Table: maximum atomic spin moment and gap between filled and empty levels for point defects in crystals that contain oxygen

Below are 7 point defects in crystals that contain oxygen with their maximum atomic spin moment and gap between filled and empty levels, each calculated in VASP using HSE06. The geometries are those relaxed beforehand with r2SCAN+rVV10.

```
crystal,crystal structure,defect,max. spin moment of an atom (μB),gap between filled and empty levels (eV)
PbO,P4/nmm,"In-doped, cell of 32 atoms",0.28,1.299
SrBi2O4,C2/m,"P-doped, cell of 28 atoms",0.35,1.445
CuSiO3,Pmma,"Sn-doped, cell of 30 atoms",0.75,3.456
MoO3,Pnma,12.5% Ag,0.91,1.062
NiH2O2,P-3m1,"H vacancy, cell of 44 atoms",1.73,0.000
HgO,P3_221,"Co-doped, cell of 24 atoms",2.67,1.492
CrClO,Pmmn,"O vacancy, cell of 23 atoms",2.93,1.685
```

The table shows no consistent connection between gap between filled and empty levels and maximum atomic spin moment. The largest maximum atomic spin moment belongs to the O vacancy in CrClO (2.93 μB), the smallest to In-doped PbO (0.28 μB).